# Table of effective hole mass, mean nearest-neighbour distance and formation energy for crystals of three elements

Calculations with LAK in VASP gave the effective hole mass, mean nearest-neighbour distance and formation energy of 10 crystals of three elements. The table shows the results.

| crystal | hole mass (mₑ) | mean nearest-neighbour distance (Å) | formation energy (eV/atom) |
|---|---|---|---|
| HfSiC2 (P3m1) | 1.04 | 1.9811 | -0.18 |
| Al3Sb2As (P3m1) | 0.22 | 2.5961 | -0.31 |
| Al4PN3 (Pm-3m) | 0.45 | 2.1803 | -0.53 |
| Sr3Si2As4 (C2/c) | 0.44 | 2.6351 | -0.91 |
| Mg4Te3S (Cm) | 0.57 | 2.6439 | -1.10 |
| Li3VS4 (P-43m) | 1.88 | 2.2710 | -1.32 |
| ZnSn2O3 (C2/m) | 1.05 | 2.1241 | -1.46 |
| K2IBr (P4/mmm) | 1.12 | 3.4183 | -1.95 |
| LuNbO4 (P-4m2) | 1.49 | 2.1019 | -3.22 |
| MgTi2O5 (Cmcm) | 1.08 | 1.9058 | -3.35 |

The mean nearest-neighbour distance is largest for K2IBr, at 3.4183 Å. It is smallest for MgTi2O5, at 1.9058 Å. We find no clear link between the mean nearest-neighbour distance and the effective hole mass here.